Volume per atom and density in crystals of space group R3m, calculated values

Values of volume per atom and density for 15 crystals of space group R3m. They were calculated in UPET with PET-MAD-S 1.6. The mean atomic mass is given for reference. It follows directly from the formula.

| crystal | volume per atom (Å³) | density (g/cm³) | mean atomic mass (u) |
|---|---|---|---|
| ScBN2 | 10.09 | 3.45 | 20.9 |
| Mo3N2 | 11.20 | 9.37 | 63.2 |
| ZrMoSiC | 14.45 | 6.53 | 56.8 |
| Ga2PN | 15.61 | 4.90 | 46.1 |
| Al5P3N2 | 16.07 | 2.64 | 25.6 |
| NaAsNCl | 16.08 | 3.81 | 36.8 |
| Cu3Ag3Sn2 | 16.50 | 9.46 | 94.0 |
| Li4MgHg2Ge | 17.58 | 6.21 | 65.7 |
| GaAuAsP | 21.97 | 7.04 | 93.1 |
| SrGeS3 | 22.29 | 3.82 | 51.3 |
| Al3In4P7 | 23.42 | 3.83 | 54.1 |
| Al6GaSb2As5 | 24.71 | 4.08 | 60.7 |
| Zn2Cd2Te3Se | 30.17 | 5.62 | 102.2 |
| AlIn4Sb5 | 33.83 | 5.38 | 109.5 |
| CsKGe2I6 | 44.02 | 4.07 | 107.9 |

A higher mean atomic mass mostly goes with a larger volume per atom in this table. Mo3N2 goes against this: its mean atomic mass is higher than that of NaAsNCl (63.2 u against 36.8 u), yet its volume per atom is smaller (11.20 Å³ against 16.08 Å³). A further case runs against the trend. Cu3Ag3Sn2 has a higher mean atomic mass than Al3In4P7 (94.0 u and 54.1 u). Even so, the volume per atom of Cu3Ag3Sn2 is smaller than that of Al3In4P7 (16.50 Å³ and 23.42 Å³).